**Calculated distance to the site's neighbours and change in volume per atom for phosphorus-doped crystals that contain tellurium**

Let's look at 19 phosphorus-doped crystals that contain tellurium. We use CP2K with LDA to calculate their distance to the site's neighbours and change in volume per atom, and the table sums them up.

| crystal | crystal structure | defect | mean distance to neighbours (Å) | change in volume (%) |
|---|---|---|---|---|
| SbTe | P-3m1 | P-doped, cell of 36 atoms | 3.02 | -1.66 |
| Bi2Sb4Te9 | Cm | P-doped, cell of 30 atoms | 2.94 | -2.26 |
| Sb4Te3Se3 | P1 | P-doped, cell of 30 atoms | 2.87 | -2.81 |
| GeSb2Te2Se2 | R-3m | P-doped, cell of 28 atoms | 2.82 | -0.76 |
| Ge2Bi2Te5 | P-3m1 | P-doped, cell of 36 atoms | 2.82 | -2.16 |
| As2Te3 | C2/m | P-doped, cell of 30 atoms | 2.76 | -2.22 |
| Sb2Te2Se | R-3m | P-doped, cell of 35 atoms | 2.62 | -1.48 |
| InSbTe2S | R3m | P-doped, cell of 35 atoms | 2.60 | -1.43 |
| Te | P3_121 | P-doped, cell of 27 atoms | 2.60 | -2.10 |
| TeSe | P3_221 | P-doped, +1.6% biaxial strain in the (0001) plane, cell of 24 atoms | 2.58 | -1.76 |
| Cd3Te2Se | P3m1 | P-doped, cell of 36 atoms | 2.50 | -0.94 |
| Cd2HgTe3 | P3m1 | P-doped, cell of 24 atoms | 2.48 | -3.00 |
| TeS3 | Im-3m | P-doped, cell of 32 atoms | 2.47 | -2.38 |
| CdHgTeS | R3m | P-doped, cell of 28 atoms | 2.46 | -0.55 |
| ZrMo3Te8 | Pm | P-doped, cell of 24 atoms | 2.45 | -0.33 |
| TiMoTe2S2 | P-6m2 | P-doped, cell of 24 atoms | 2.45 | -0.86 |
| AlCdBiTe | R3m | P-doped, cell of 28 atoms | 2.44 | -2.36 |
| Mo2Te3Se | Pmm2 | P-doped, cell of 24 atoms | 2.36 | -2.18 |
| Zn6TeSe3S2 | Pm | P-doped, cell of 24 atoms | 2.28 | -1.36 |

- The change in volume per atom runs from -3.00 % for P-doped Cd2HgTe3 up to -0.33 % for P-doped ZrMo3Te8.
- In this table, change in volume per atom and distance to the site's neighbours don't track each other in any clear way.
- Averaging the change in volume per atom over the 3 crystals that contain molybdenum gives -1.12 %. Over the remaining crystals it gives -1.83 %.